The table below lists the densities of states near the Fermi level of 14 crystals that contain nickel, calculated with LDA in FLEUR. Structural relaxation was done separately with PBE, and the relaxed structures were used as input. No calculation is needed for the mean atomic mass, which is fixed by the formula of each crystal.

```
crystal      structure  DOS within 0.2 eV of the Fermi level (states/eV per atom)  mean atomic mass (u)
MnNiP            P-62m                                                      0.665                    48
Ni2Si         P6_3/mmc                                                      0.578                    48
SrZrNi4Si4        P4mm                                                      0.594                    53
Ni3IrSi4            Pm                                                      0.276                    60
LiLaNi           P-62m                                                      0.630                    68
Ni3Pd3Si2Ge        P-6                                                      0.263                    69
Al3NiPtRu         P4mm                                                      0.295                    73
Ni2Pd            P-3m1                                                      1.831                    75
TiNiPt2Si4          Pm                                                      0.585                    76
CoNiPt2Si4          Pm                                                      0.271                    78
NiPd           WC type                                                      2.055                    83
NiCuSn2           Pnnm                                                      0.436                    90
HfNiGe2         Pmc2_1                                                      0.562                    96
TaNiWMo          F-43m                                                      1.145                   130
```

The values of mean atomic mass show no clear dependence on density of states near the Fermi level here. The lowest density of states near the Fermi level is obtained for Ni3Pd3Si2Ge (0.263 states/eV per atom) and the highest density of states near the Fermi level for NiPd (2.055 states/eV per atom). When only the 3 crystals that contain palladium are considered, the mean density of states near the Fermi level is 1.383 states/eV per atom. The rest average 0.549 states/eV per atom.